Computed band gap and effective electron mass across crystals of space group C2/m

For 12 crystals of space group C2/m, the band gap and effective electron mass were calculated with WC using SIESTA 5.4.2, and the results are collected in the following table. Before these calculations, all structures were relaxed with PBEsol. The mean atomic mass follows from the chemical formula alone and is not a result of the calculations. Some of these crystals exist only on paper, and calculations like these do not show which of them can be made.

```
crystal     mean atomic mass (u)  band gap (eV)  electron mass (mₑ)
Sc3Ga2N5                      34           1.06                0.47
Sc2O3                         28           3.74                2.51
ScIn2Cu3O6                    47           1.10                0.59
Al2Ga2GeO8                    30           2.89                0.33
ZnSiO3                        28           2.93                0.33
MgGeO3                        29           2.35                0.30
MgSiO3                        20           4.42                0.38
Si3GeO8                       24           3.69                0.46
In2Cu3RhO6                    52           0.65                0.55
Ga2O3                         37           2.11                0.23
InCu3Rh2O6                    51           0.77                0.65
AlInO3                        38           2.39                0.28
```

On the whole, a higher mean atomic mass goes with a smaller band gap in this table. AlInO3 and Sc3Ga2N5 run against this tendency: the mean atomic mass of AlInO3 is higher (38 u against 34 u), yet its band gap is larger (2.39 eV against 1.06 eV). At one end of the range lies MgSiO3, with a band gap of 4.42 eV. At the other lies In2Cu3RhO6, with 0.65 eV.